For 11 crystals with the wurtzite structure, the table gives the elastic constant C12 and basal-plane lattice thermal conductivity at 300 K, as calculated with PBEsol in VASP.

```
crystal	C12 (GPa)	basal-plane lattice thermal conductivity at 300 K (W/(m K))
MgTe	31.0	8.0
AlAs	50.6	58.1
InP	49.0	58.5
SiSn	38.2	61.5
BeTe	35.7	69.5
MgO	104.2	87.5
GaP	53.3	108.4
InN	106.7	115.1
BeS	57.1	153.8
BN	139.9	728.6
BAs	59.0	983.5
```

Basal-plane lattice thermal conductivity at 300 K and elastic constant C12 mostly rise together: a higher basal-plane lattice thermal conductivity at 300 K usually means a higher elastic constant C12. This does not hold for BeTe and AlAs. The basal-plane lattice thermal conductivity at 300 K of BeTe, 69.5 W/(m K), exceeds the 58.1 W/(m K) of AlAs, but the elastic constant C12 of BeTe is lower: 35.7 GPa against 50.6 GPa. Basal-plane lattice thermal conductivity at 300 K: maximum 983.5 W/(m K) (BAs), minimum 8.0 W/(m K) (MgTe).